The table lists the density and mean nearest-neighbour distance of 16 crystals that contain bismuth, calculated with PET-OMAD-S in UPET. Unlike the other columns, the mean atomic mass requires no calculation beyond the formula.

```
crystal,mean atomic mass (u),density (g/cm³),mean nearest-neighbour distance (Å)
TlBiS2 (P-6m2),119,6.72,2.82
Li2BiSbO6 (R3),44,6.14,2.03
Bi2Sb2P3Br3 (Cm),99,5.71,2.60
Al2In2BiSbAs2 (Pmm2),96,5.45,2.59
In2Au3SnBi3 (P3m1),174,11.04,2.89
InBi2N3 (Immm),96,10.50,2.37
B3Bi3N8 (P-6),55,7.96,1.73
BiF3 (ReO3 type),66,4.78,2.26
Bi2SeO2 (I4/mmm),106,9.66,2.50
Li2PbBiP (P4mm),92,6.44,2.66
InBi2N3 (I4/mmm),96,10.19,2.24
Ag2BiPS4 (C2/m),73,6.39,2.59
AlBiH6 (Fm-3m),30,3.56,1.80
In2BiAs (I-42d),128,6.53,2.72
NaHf2BiO6 (P4/mmm),68,8.47,2.19
MgGeBi2 (I-42d),129,6.26,2.78
```

A higher mean atomic mass mostly goes with a larger mean nearest-neighbour distance in these crystals. A deviation: Bi2SeO2 has mean atomic mass 106 u and mean nearest-neighbour distance 2.50 Å, while Li2PbBiP has mean atomic mass 92 u and mean nearest-neighbour distance 2.66 Å. Although the mean atomic mass of Bi2SeO2 is higher, its mean nearest-neighbour distance is smaller. Comparison of InBi2N3 (I4/mmm) with Ag2BiPS4 gives a further exception. For mean atomic mass, InBi2N3 (I4/mmm) gives 96 u and Ag2BiPS4 gives 73 u, so InBi2N3 (I4/mmm) has the higher mean atomic mass. For mean nearest-neighbour distance, InBi2N3 (I4/mmm) gives 2.24 Å and Ag2BiPS4 gives 2.59 Å, so the mean nearest-neighbour distance of InBi2N3 (I4/mmm) is smaller. The mean nearest-neighbour distance ranges from 1.73 Å for B3Bi3N8 to 2.89 Å for In2Au3SnBi3.